### Results for films with (001) faces: work function, density of states near the Fermi level and surface energy

Below are the work function, density of states near the Fermi level and surface energy of 10 films with (001) faces, all calculated with PBE using VASP 6.6.1.

\begin{tabular}{lrrrrr}
\hline
crystal & crystal structure & film & work function (eV) & DOS within 0.2 eV of the Fermi level (states/eV per atom) & surface energy (J/m²) \\
\hline
NiS2(001) & Pnma & 8.3 Å & 5.08 & 0.68 & 0.325 \\
Al2Ga(001) & Immm & 17.4 Å & 4.19 & 0.46 & 0.924 \\
RuO2(001) & rutile & 7.8 Å & 4.41 & 0.51 & 1.690 \\
NiBi2(001) & C2/m & 10.9 Å & 3.99 & 0.51 & 0.236 \\
CuAuSn2(001) & Pnnm & 8.7 Å & 4.40 & 0.38 & 0.673 \\
InAs(001) & rock salt & 11.5 Å & 4.50 & 0.54 & 0.250 \\
ZrHf2C3(001) & Immm & 19.8 Å & 3.56 & 0.27 & 3.568 \\
ReTe2(001) & Pa-3 & 9.8 Å & 4.55 & 0.56 & 0.508 \\
Ba2RuO4(001) & I4/mmm & 13.6 Å & 1.98 & 0.51 & 0.365 \\
V2Cl(001) & C222 & 5.7 Å & 4.62 & 2.42 & 3.814 \\
\hline
\end{tabular}

The density of states near the Fermi level and the work function tend to move together in this set: crystals with a higher density of states near the Fermi level usually have a larger work function. Ba2RuO4(001) does not follow this: its density of states near the Fermi level is higher than that of CuAuSn2(001) (0.51 states/eV per atom against 0.38 states/eV per atom), yet its work function is smaller (1.98 eV against 4.40 eV). Of the crystals in the table, V2Cl(001) has the highest density of states near the Fermi level, at 2.42 states/eV per atom, and ZrHf2C3(001) has the lowest density of states near the Fermi level, at 0.27 states/eV per atom.